# Crystals that contain molybdenum: computed Young's modulus and volume per atom

The table lists 7 crystals that contain molybdenum. For each, it gives the Young's modulus and volume per atom. The values were calculated with SevenNet-l3i5 in SevenNet.

```
crystal,Young's modulus (GPa),volume per atom (Å³)
Ti2RuMo (P4/mmm),135.67,15.145
Al8NiCuMo2 (P4/mmm),119.18,17.506
MoSiGe (I4mm),223.13,14.616
Ti2NbMoN4 (P3m1),303.36,10.512
ZrWMo2N4 (P-3m1),271.15,10.819
TiMoN2 (P6_3/mmc),240.60,10.054
NbVMoSi6 (P2),173.29,13.743
```

The volume per atom was largest for Al8NiCuMo2 (17.506 Å³) and smallest for TiMoN2 (10.054 Å³). We saw a tendency in the table. Where the Young's modulus was higher, the volume per atom was mostly smaller. The tendency failed for MoSiGe and NbVMoSi6. MoSiGe had a higher Young's modulus (223.13 GPa against 173.29 GPa). But its volume per atom of 14.616 Å³ was larger than the 13.743 Å³ of NbVMoSi6. The 3 crystals that contain nitrogen had a mean volume per atom of 10.462 Å³. The others averaged 15.252 Å³.